### Computed electron affinity, band gap, ionisation energy and mean nearest-neighbour distance of films that contain potassium

The table below lists the electron affinity, band gap, ionisation energy and mean nearest-neighbour distance of 14 films that contain potassium, all calculated with PBE in VASP 6.6.1.

| crystal | crystal structure | film | electron affinity (eV) | band gap (eV) | ionisation energy (eV) | mean nearest-neighbour distance (Å) |
|---|---|---|---|---|---|---|
| KAlMo2O8(10-10) | P-3m1 | 9.7 Å | 5.8 | 0.57 | 6.3 | 1.823 |
| KIO4(001) | I4_1/a | 6.5 Å | 5.2 | 2.61 | 7.8 | 1.976 |
| KGdSeO(11-20) | R3m | 3.8 Å | 2.6 | 2.12 | 4.7 | 2.467 |
| KLuS2(11-20) | R-3m | 4.0 Å | 2.4 | 2.92 | 5.4 | 2.717 |
| Cs2KScCl6(110) | Fm-3m | 15.7 Å | 2.7 | 3.81 | 6.5 | 2.781 |
| KMgAs(100) | P4/nmm | 9.2 Å | 2.6 | 0.90 | 3.5 | 2.882 |
| K2Pb2SbP(11-20) | P3m1 | 8.9 Å | 3.2 | 0.40 | 3.6 | 2.979 |
| KSb(010) | P2_1/c | 7.1 Å | 2.9 | 0.22 | 3.1 | 3.147 |
| K5BrCl4(11-20) | R-3m | 6.8 Å | 1.6 | 3.81 | 5.5 | 3.150 |
| KNaTe(001) | Pnma | 14.1 Å | 1.7 | 1.80 | 3.5 | 3.211 |
| KCl(110) | CsCl type | 16.3 Å | 1.3 | 4.24 | 5.6 | 3.294 |
| K3P(0001) | P6_3/mmc | 5.1 Å | 1.8 | 0.25 | 2.1 | 3.424 |
| Rb2KI3(001) | – | 11 Å, Rb at the surface | 1.6 | 3.91 | 5.5 | 3.594 |
| KTlI2(110) | P4/mmm | 9.2 Å | 2.8 | 2.36 | 5.2 | 3.650 |

On the whole, crystals with a larger band gap also have a higher ionisation energy, though the trend is not strict. Comparing KLuS2(11-20) and KAlMo2O8(10-10) shows an exception. The band gap is larger for KLuS2(11-20) (2.92 eV) than for KAlMo2O8(10-10) (0.57 eV). The ionisation energy, however, is lower for KLuS2(11-20) (5.4 eV) than for KAlMo2O8(10-10) (6.3 eV). Rb2KI3(001) and KIO4(001) go against the tendency as well. With 3.91 eV, Rb2KI3(001) has the larger band gap (the figure for KIO4(001) is 2.61 eV), but at 5.5 eV its ionisation energy is lower than that of KIO4(001), 7.8 eV. Taking only the 3 crystals that contain oxygen, the mean ionisation energy is 6.3 eV. For the others it is 4.5 eV. The ionisation energy is highest for KIO4(001) and lowest for K3P(0001), at 7.8 eV and 2.1 eV respectively.